## Maximum zone-centre phonon frequency without LO shift, formation energy, minimum optical phonon frequency and lattice parameter c for a set of crystals of space group Ccce

Listed below are 13 crystals of space group Ccce with their maximum zone-centre phonon frequency without LO shift, formation energy, minimum optical phonon frequency and lattice parameter c. These are calculated values, obtained with MACE-MPA-0 in MACE.

| crystal | max. phonon at Γ, no LO shift (cm⁻¹) | formation energy (eV/atom) | min. optical phonon at Γ (cm⁻¹) | c (Å) |
|---|---|---|---|---|
| PtPb4 | 96.51 | -0.13 | 29.68 | 6.75 |
| In4Au | 126.31 | -0.12 | 32.29 | 6.52 |
| In4Ag | 133.89 | 0.00 | 26.71 | 6.50 |
| CuSb4 | 125.41 | 0.14 | 24.26 | 6.47 |
| CuSn4 | 135.95 | 0.03 | 23.94 | 6.35 |
| In4Cu | 151.61 | 0.01 | 31.28 | 6.30 |
| In4Ni | 170.75 | -0.04 | 38.51 | 6.23 |
| Al4Cu | 313.59 | 0.01 | 60.10 | 5.70 |
| Ag4Pd | 175.82 | 0.21 | -55.42 | 5.54 |
| Ag4Au | 153.04 | 0.16 | -34.43 | 5.49 |
| Ag4Bi | 151.14 | 0.12 | -48.01 | 5.00 |
| Ag4Sn | 161.02 | 0.10 | -49.91 | 5.00 |
| InAg4 | 163.75 | 0.07 | -38.01 | 4.99 |

The lattice parameter c and the maximum zone-centre phonon frequency without LO shift tend to move in opposite directions: crystals with a larger lattice parameter c mostly show a lower maximum zone-centre phonon frequency without LO shift. This does not hold for In4Ni and Ag4Bi. The lattice parameter c of In4Ni is larger, at 6.23 Å against 5.00 Å, but its maximum zone-centre phonon frequency without LO shift is higher, at 170.75 cm⁻¹ against 151.14 cm⁻¹. Likewise, Al4Cu has a larger lattice parameter c than Ag4Sn, at 5.70 Å against 5.00 Å, but a higher maximum zone-centre phonon frequency without LO shift, at 313.59 cm⁻¹ against 161.02 cm⁻¹. Regarding the phonon frequencies listed in the table, please read any negative entry as an imaginary frequency. Such a mode means the structure, as given, is not stable.